The table lists the mean nearest-neighbour distance, band gap and density of 10 crystals of space group P3m1, calculated with optB88-vdW+U in VASP.

| crystal | mean nearest-neighbour distance (Å) | band gap (eV) | density (g/cm³) |
|---|---|---|---|
| Hg3TeS2 | 2.632 | 0.00 | 7.334 |
| Cd3TeS2 | 2.604 | 0.00 | 5.060 |
| Zn2Pb2Te2SeS | 2.603 | 0.58 | 5.704 |
| Zn2Hg2Te2SeS | 2.529 | 0.00 | 6.487 |
| Zn2Cd2Te2SeS | 2.522 | 0.59 | 5.302 |
| Zn2Be2Te2SeS | 2.384 | 1.11 | 4.801 |
| Zn3TeS2 | 2.382 | 0.35 | 4.758 |
| Zn3HgSeS3 | 2.371 | 0.85 | 5.434 |
| Zn3CdSeS3 | 2.368 | 1.55 | 4.632 |
| MgZn3SeS3 | 2.356 | 1.96 | 3.917 |

Crystals with a larger band gap mostly have a smaller mean nearest-neighbour distance. The tendency fails for Zn2Cd2Te2SeS and Zn3TeS2. Although Zn2Cd2Te2SeS has the larger band gap (0.59 eV against 0.35 eV), its mean nearest-neighbour distance is larger (2.522 Å against 2.382 Å). Mean nearest-neighbour distance grows steadily down the group: Zn3TeS2 2.382 Å, Cd3TeS2 2.604 Å, Hg3TeS2 2.632 Å. Mean nearest-neighbour distance ranges from 2.356 Å for MgZn3SeS3 to 2.632 Å for Hg3TeS2.